The maximum shift of a host atom and defect formation energy of point defects in crystals that contain silicon from calculation

We calculated the maximum shift of a host atom and defect formation energy of 13 point defects in crystals that contain silicon with PET-OMat-S in UPET and list the results below.

<table>
<tr><th>crystal</th><th>crystal structure</th><th>defect</th><th>max. shift of a host atom (Å)</th><th>defect formation energy (eV)</th></tr>
<tr><td>CoNi3Si8</td><td>Pmmm</td><td>Si vacancy (next to 4 Ni), cell of 23 atoms</td><td>0.03</td><td>1.3</td></tr>
<tr><td>MgCuSi</td><td>P-62m</td><td>Cu-on-Si antisite (next to 6 Cu and 3 Mg), cell of 27 atoms</td><td>0.11</td><td>0.0</td></tr>
<tr><td>Si3Ge</td><td>Pmn2_1</td><td>Si interstitial, +1.5% biaxial strain in the (001) plane, cell of 33 atoms</td><td>0.12</td><td>3.4</td></tr>
<tr><td>ScNbSi4</td><td>I4/mmm</td><td>Sc vacancy, cell of 23 atoms</td><td>0.13</td><td>3.1</td></tr>
<tr><td>Si2Ge3Sn</td><td>P3m1</td><td>Ge-on-Sn antisite, cell of 24 atoms</td><td>0.14</td><td>-0.3</td></tr>
<tr><td>SiSn5</td><td>P-3m1</td><td>Cu interstitial, cell of 37 atoms</td><td>0.17</td><td>0.8</td></tr>
<tr><td>SiGe</td><td>R3m</td><td>Ge interstitial, cell of 33 atoms</td><td>0.17</td><td>3.4</td></tr>
<tr><td>Si5GeN8</td><td>Pm</td><td>Si vacancy (site 5 of 5), cell of 27 atoms</td><td>0.23</td><td>11.1</td></tr>
<tr><td>Ti3Ir3Si2Ge</td><td>P-6</td><td>Si vacancy (next to 6 Ir and 3 Ti), cell of 26 atoms</td><td>0.29</td><td>1.7</td></tr>
<tr><td>WSiC2</td><td>P6_3mc</td><td>C vacancy (next to 3 Si and 1 W), cell of 31 atoms</td><td>0.31</td><td>1.5</td></tr>
<tr><td>Si5C3</td><td>P-43m</td><td>Si-on-C antisite, cell of 32 atoms</td><td>0.32</td><td>1.1</td></tr>
<tr><td>SiSn</td><td>Ama2</td><td>H interstitial, cell of 49 atoms</td><td>0.40</td><td>0.3</td></tr>
<tr><td>AlSi2O6</td><td>C222</td><td>Al vacancy, cell of 35 atoms</td><td>0.41</td><td>13.3</td></tr>
</table>

The defect formation energy and the maximum shift of a host atom show no clear relation in this table. Each defect is neutral, and its energy counts atoms as exchanged with the pure elements.